# Crystals of two elements: calculated mean nearest-neighbour distance, Fermi velocity and density of states near the Fermi level

Each row of the table below is one of 9 crystals of two elements. The columns give the mean nearest-neighbour distance, Fermi velocity and density of states near the Fermi level, which we calculated with r2SCAN in GPAW 26.7.0.

| crystal | structure | mean nearest-neighbour distance (Å) | mean Fermi velocity (×10⁵ m/s) | DOS within 0.2 eV of the Fermi level (states/eV per atom) |
|---|---|---|---|---|
| Sn2C | antifluorite | 2.7303 | 7.9 | 0.275 |
| MgHg3 | Cu3Au type | 3.1671 | 11.9 | 0.337 |
| MgIn3 | Cu3Au type | 3.2382 | 13.5 | 0.353 |
| Al3Co | P-3m1 | 2.5336 | 5.3 | 0.439 |
| TaAl3 | Cmmm | 2.7296 | 5.8 | 0.451 |
| ScAu | CsCl type | 2.9337 | 6.1 | 0.617 |
| GaFe | CsCl type | 2.5558 | 3.6 | 0.995 |
| Al2W | antifluorite | 2.6341 | 4.2 | 1.014 |
| HfIn | CsCl type | 3.0354 | 4.2 | 1.106 |

As a rule, a higher Fermi velocity went along with a larger mean nearest-neighbour distance in this table. The rule was a tendency, and it had exceptions. The trend did not hold for every pair. TaAl3 had the higher Fermi velocity (5.8 ×10⁵ m/s against 4.2 ×10⁵ m/s), yet its mean nearest-neighbour distance (2.7296 Å) was smaller than that of HfIn (3.0354 Å). Of all the crystals, MgIn3 had the largest mean nearest-neighbour distance (3.2382 Å), while Al3Co had the smallest (2.5336 Å).